Calculations with PBEsol in VASP 6.6.1 supplied the Poisson's ratio and lattice parameter a shown here for 9 crystals with the half-Heusler structure.

| crystal | Poisson's ratio | a (Å) |
|---|---|---|
| LiTlC | 0.22 | 5.52 |
| AlGaCo | 0.33 | 5.59 |
| LuNiP | 0.31 | 5.79 |
| TaAlPt | 0.31 | 6.01 |
| AlInPt | 0.39 | 6.16 |
| YbNiSb | 0.29 | 6.26 |
| LiAgTe | 0.34 | 6.50 |
| YPtSb | 0.29 | 6.53 |
| YAuPb | 0.30 | 6.74 |

At 0.39, the Poisson's ratio of AlInPt is the highest listed. LiTlC sits at the other end with 0.22. No clear relation between Poisson's ratio and lattice parameter a appears in this table. Mean Poisson's ratio: 0.34 for the 3 crystals that contain aluminium, 0.29 for the others.